# Formation energies of crystals of 5 elements

I calculated the formation energies of 17 crystals of 5 elements with PBEsol. The program used was GPAW 26.7.0. The results are collected in the table. The mean atomic mass is not a calculated result. It follows directly from the chemical formula.

| crystal | formation energy (eV/atom) | mean atomic mass (u) |
|---|---|---|
| ZnSn5BiAsP2 (Amm2) | 0.1389 | 100 |
| Al3Tl3SbAs2P3 (P31m) | −0.0916 | 88 |
| Ag2HgSiTe3Se (Cm) | −0.1072 | 113 |
| AlGaIn2Sb2As2 (Pm) | −0.1752 | 90 |
| Zn2Hg6Te6SeS (R3m) | −0.2316 | 138 |
| CoPt4Ru2Si2Ge2 (P3m1) | −0.2611 | 113 |
| Sc2Nb2AlGa3Sb4 (Cm) | −0.3509 | 83 |
| K8ZnHgAs2P2 (Pm) | −0.3989 | 56 |
| SnPb3TeSe2S (Pmm2) | −0.4511 | 132 |
| Ca3Cu3SbAsP (P-6) | −0.6831 | 60 |
| Ta3Nb2VAsP5 (Cm) | −0.9618 | 84 |
| CsKAgSbCl6 (P4/nmm) | −1.3125 | 61 |
| Cs2GeSnBr4Cl2 (Pmmm) | −1.3497 | 85 |
| Cs2InAgBr3Cl3 (Fmm2) | −1.3738 | 83 |
| MgZn3Si2Sn2O12 (R3) | −2.0215 | 35 |
| RbK2Ta3B2O12 (Amm2) | −2.6710 | 46 |
| LaScTiBiO6 (Pm) | −2.8279 | 54 |

The table spans values of the formation energy from −2.8279 eV/atom to 0.1389 eV/atom. The top value is found for ZnSn5BiAsP2. The bottom value is found for LaScTiBiO6. Most crystals with a higher formation energy also show a higher mean atomic mass. This does not have to hold for every pair. Comparing Al3Tl3SbAs2P3 and SnPb3TeSe2S shows an exception. The formation energy is higher for Al3Tl3SbAs2P3 (−0.0916 eV/atom) than for SnPb3TeSe2S (−0.4511 eV/atom). The mean atomic mass, however, is lower for Al3Tl3SbAs2P3 (88 u) than for SnPb3TeSe2S (132 u). Of the crystals in the table, 3 contain oxygen. Their mean formation energy is −2.5068 eV/atom. The mean formation energy of all others is −0.5435 eV/atom.